**Density, formation energy and lattice parameter a of crystals of space group F-43m that contain gold**

We consider 7 crystals of space group F-43m that contain gold. Their density, formation energy and lattice parameter a were calculated at the SevenNet-0 level with SevenNet 0.13.0 and are listed in the table. The mean atomic mass needs no calculation, since it follows from the chemical formula alone.

| crystal | density (g/cm³) | formation energy (eV/atom) | mean atomic mass (u) | a (Å) |
|---|---|---|---|---|
| Au4PbBi | 14.979 | -0.04 | 200.68 | 8.112 |
| MgAu4Sn | 12.532 | -0.19 | 155.15 | 7.902 |
| InCu4Au | 10.872 | 0.00 | 94.33 | 7.019 |
| AgAu2Bi | 13.992 | 0.08 | 177.70 | 6.962 |
| AgAu2Sn | 13.026 | -0.03 | 155.13 | 6.814 |
| Li2GaAu | 7.604 | -0.50 | 70.14 | 6.258 |
| TiCu2Au | 10.554 | -0.17 | 92.98 | 6.163 |

The lattice parameter a ranges from 6.163 Å for TiCu2Au to 8.112 Å for Au4PbBi. The mean atomic mass and the lattice parameter a broadly rise together: a higher mean atomic mass usually goes with a larger lattice parameter a. AgAu2Bi runs against this trend. Its mean atomic mass is higher than that of MgAu4Sn (177.70 u against 155.15 u), yet its lattice parameter a is smaller (6.962 Å against 7.902 Å).